For 10 crystals of space group P2/m, the mean nearest-neighbour distance and formation energy given below were calculated with PBE using the unnamed plane-wave code. The mean atomic mass is not a calculated result but follows from the chemical formula.

| crystal | mean nearest-neighbour distance (Å) | mean atomic mass (u) | formation energy (eV/atom) |
|---|---|---|---|
| CoCu | 2.46 | 61.24 | 0.136 |
| TiTaNi2Si4 | 2.44 | 57.32 | -0.423 |
| Sr3Mg3N4 | 2.21 | 39.18 | -0.528 |
| Mg3HgO4 | 2.18 | 42.19 | -1.919 |
| Zr2TiCrN4 | 2.17 | 42.29 | -1.329 |
| Mg3CdO4 | 2.17 | 31.17 | -2.188 |
| MgZn2O3 | 2.14 | 33.84 | -1.744 |
| Mg3ZnO4 | 2.13 | 25.29 | -2.334 |
| Ge3C | 2.03 | 57.48 | 0.525 |
| ZrGe3O8 | 1.94 | 36.43 | -1.980 |

The highest formation energy, 0.525 eV/atom, belongs to Ge3C, the lowest, -2.334 eV/atom, to Mg3ZnO4. Crystals with a higher mean atomic mass generally have a higher formation energy. Although the mean atomic mass of CoCu is higher than that of Ge3C (61.24 u against 57.48 u), its formation energy is lower (0.136 eV/atom against 0.525 eV/atom). In the series Mg3ZnO4 -2.334 eV/atom, Mg3CdO4 -2.188 eV/atom, Mg3HgO4 -1.919 eV/atom, where one element moves down a group of the periodic table, the formation energy rises at each step. For the 5 crystals that contain oxygen, the mean formation energy is -2.033 eV/atom, against -0.324 eV/atom for the others.